### Crystals of two elements: shear modulus, volume per atom, transverse speed of sound and density

The 15 crystals of two elements in the table below were treated with r2SCAN in VASP 6.6.1, and their calculated shear modulus, volume per atom, transverse speed of sound and density are listed.

<table>
<tr><th>crystal</th><th>structure</th><th>shear modulus (GPa)</th><th>volume per atom (Å³)</th><th>transverse speed of sound (km/s)</th><th>density (g/cm³)</th></tr>
<tr><td>Mg3P</td><td>Cu3Au type</td><td>17.2</td><td>18.6</td><td>2.722</td><td>2.3</td></tr>
<tr><td>Si7Sn</td><td>P-43m</td><td>60.2</td><td>21.7</td><td>4.466</td><td>3.0</td></tr>
<tr><td>ScAl3</td><td>Cu3Au type</td><td>78.1</td><td>17.1</td><td>5.047</td><td>3.1</td></tr>
<tr><td>Mg3Sb</td><td>Cu3Au type</td><td>21.4</td><td>22.3</td><td>2.431</td><td>3.6</td></tr>
<tr><td>Si2Pb</td><td>P3m1</td><td>37.6</td><td>25.8</td><td>2.599</td><td>5.6</td></tr>
<tr><td>GaAs</td><td>NiAs type</td><td>18.9</td><td>19.1</td><td>1.736</td><td>6.3</td></tr>
<tr><td>SnO2</td><td>rutile</td><td>99.6</td><td>12.1</td><td>3.794</td><td>6.9</td></tr>
<tr><td>NiCu2</td><td>fluorite</td><td>3.5</td><td>13.2</td><td>0.670</td><td>7.8</td></tr>
<tr><td>TiNi3</td><td>Cu3Au type</td><td>105.7</td><td>11.4</td><td>3.605</td><td>8.1</td></tr>
<tr><td>RuSi</td><td>CsCl type</td><td>116.5</td><td>12.4</td><td>3.671</td><td>8.6</td></tr>
<tr><td>NbCo3</td><td>Cu3Au type</td><td>145.1</td><td>11.8</td><td>3.889</td><td>9.5</td></tr>
<tr><td>WSi2</td><td>I4/mmm</td><td>207.3</td><td>13.4</td><td>4.577</td><td>9.9</td></tr>
<tr><td>HfH2</td><td>I4/mmm</td><td>25.6</td><td>8.6</td><td>1.481</td><td>11.7</td></tr>
<tr><td>MgW2</td><td>cubic Laves</td><td>67.5</td><td>18.0</td><td>2.370</td><td>12.0</td></tr>
<tr><td>PdPt3</td><td>Cu3Au type</td><td>60.2</td><td>15.2</td><td>1.785</td><td>18.9</td></tr>
</table>

Of the crystals considered, ScAl3 has the highest transverse speed of sound, at 5.047 km/s, whereas NiCu2, at 0.670 km/s, has the lowest. Crystals with a higher shear modulus generally have a higher transverse speed of sound as well. This tendency is not without exceptions. TiNi3 has a higher shear modulus than Si7Sn (105.7 GPa against 60.2 GPa), yet its transverse speed of sound is lower (3.605 km/s against 4.466 km/s). PdPt3 also departs from the trend when compared with Mg3P, as it combines a higher shear modulus (60.2 GPa versus 17.2 GPa) with a lower transverse speed of sound (1.785 km/s versus 2.722 km/s).